## Poisson's ratio and refractive index of crystals that contain sulfur

For 11 crystals that contain sulfur I calculated the Poisson's ratio and refractive index with PBEsol, running the calculations in VASP. The table lists the results.

\begin{tabular}{lrr}
\hline
crystal & Poisson's ratio & long-wavelength refractive index \\
\hline
Na6SO5 (P3) & 0.352 & 1.7 \\
Na8S3O (Pm-3m) & 0.271 & 1.9 \\
NaLiS (P6\_3/mmc) & 0.220 & 2.0 \\
MgS (wurtzite) & 0.361 & 2.0 \\
MgZnCdS3 (C222\_1) & 0.352 & 2.3 \\
Zn2Be2SeS3 (P3m1) & 0.277 & 2.4 \\
ZnS (wurtzite) & 0.311 & 2.4 \\
GeSnS4 (P222\_1) & 0.244 & 2.5 \\
Cs2HgS (Heusler) & 0.297 & 2.6 \\
B2S3 (P3\_121) & 0.185 & 2.6 \\
Au3PS3 (R3c) & 0.396 & 3.2 \\
\hline
\end{tabular}

The refractive index is highest for Au3PS3, at 3.2, and lowest for Na6SO5, at 1.7. Knowing the Poisson's ratio of a crystal in this table tells little about its refractive index.